For 9 point defects in crystals that contain magnesium, we worked out the maximum shift of a host atom and outward shift of the neighbours. The method was MACE-MPA-0, and the program was MACE. The table shows the values.

| crystal | crystal structure | defect | max. shift of a host atom (Å) | mean outward shift of neighbours (Å) |
|---|---|---|---|---|
| Mg4Se3S | Pm | Mg vacancy (site 4 of 4), cell of 31 atoms | 0.1 | -0.106 |
| MgAlGaO4 | R3m | Ga vacancy, cell of 27 atoms | 1.1 | 0.198 |
| Mg2Zn3O5 | Cm | Zn-on-Mg antisite (site 1 of 2), cell of 30 atoms | 0.0 | 0.020 |
| MgO | wurtzite | O vacancy, cell of 35 atoms | 0.0 | -0.038 |
| Mg3CdTe4 | P-43m | Cd-on-Mg antisite, cell of 32 atoms | 0.1 | 0.053 |
| MgGeN2 | R3m | N vacancy (next to 3 Ge and 1 Mg), cell of 27 atoms | 0.2 | -0.070 |
| Mg3Zn2O5 | R-3m | Zn-on-Mg antisite (site 1 of 2), cell of 40 atoms | 0.0 | 0.030 |
| MgZnAl4O8 | F-43m | Zn-on-Al antisite, cell of 28 atoms | 0.2 | 0.125 |
| CaMg5Te6 | Cm | Te vacancy (site 2 of 6), cell of 23 atoms | 0.7 | -0.509 |

There is no clear trend between maximum shift of a host atom and outward shift of the neighbours in this set of crystals. Of all the crystals, the Ga vacancy in MgAlGaO4 has the largest outward shift of the neighbours (0.198 Å). The Te vacancy in CaMg5Te6 has the smallest outward shift of the neighbours (-0.509 Å). Taking only the 5 crystals that contain oxygen, the mean outward shift of the neighbours is 0.067 Å. Taking all the others, it is -0.158 Å.